Covered here: 9 point defects in crystals that contain tin, each with its distance to the site's neighbours, density of states near the Fermi level and change in volume per atom as calculated by LDA in VASP.

| crystal | crystal structure | defect | mean distance to neighbours (Å) | DOS within 0.4 eV of the Fermi level (states/eV per atom) | change in volume (%) |
|---|---|---|---|---|---|
| SiGe2Sn | P3m1 | Ga-doped, cell of 36 atoms | 2.3915 | 0.11 | -1.53 |
| PtSn2 | fluorite | Ni-doped, cell of 24 atoms | 2.6997 | 0.36 | -1.40 |
| AuSn | NiAs type | 6.25% Pd | 2.7497 | 0.31 | -1.24 |
| Si5Sn3 | R3m | 8.33% Sb, +1.6% biaxial strain in the (0001) plane | 2.6770 | 0.12 | -0.45 |
| AgAu2Sn | P-6m2 | Pb-doped, cell of 32 atoms | 2.8771 | 0.46 | 0.54 |
| SnO | P4/nmm | 25% Tl | 2.4513 | 0.17 | 0.77 |
| Si3GeSnC3 | P3m1 | Pb-doped, cell of 32 atoms | 2.7170 | 0.19 | 0.80 |
| Si2Ge2SnC | Imm2 | Bi-doped, cell of 30 atoms | 2.4770 | 0.11 | 1.44 |
| CuSn | NiAs type | 25% Au | 2.7516 | 0.32 | 5.63 |

Sorting by distance to the site's neighbours shows a tendency: the larger the distance to the site's neighbours, the higher the density of states near the Fermi level, with some departures. Consider AuSn with 6.25% Pd and Ni-doped PtSn2. Although the distance to the site's neighbours of AuSn with 6.25% Pd is larger (2.7497 Å against 2.6997 Å), its density of states near the Fermi level is lower: 0.31 states/eV per atom against 0.36 states/eV per atom.